### Crystals of two elements and their calculated elastic constant C11, volume per atom and Young's modulus

This table gives the elastic constant C11, volume per atom and Young's modulus of 9 crystals of two elements as calculated with revPBE in VASP.

```
crystal	structure	C11 (GPa)	volume per atom (Å³)	Young's modulus (GPa)
VC	rock salt	621	9.1	506
TiN	rock salt	559	9.7	446
ZrN	rock salt	511	12.3	367
TiC	rock salt	494	10.3	420
ZrC	rock salt	444	13.2	381
ScN	rock salt	366	11.7	356
TaZn2	cubic Laves	271	15.2	223
CoSi2	fluorite	230	13.0	172
HfZn2	cubic Laves	177	16.9	142
```

As a rule, where the Young's modulus is higher, the volume per atom is smaller. The Young's modulus of ZrC is higher than that of ScN, 381 GPa compared with 356 GPa, and still its volume per atom is larger: 13.2 Å³ for ZrC, 11.7 Å³ for ScN. A mean volume per atom of 11.1 Å³ is found for the 6 crystals that have the rock-salt structure, compared with 15.0 Å³ for all others.

With revPBE, the volumes usually come out a little too large. The densities are correspondingly a little too low.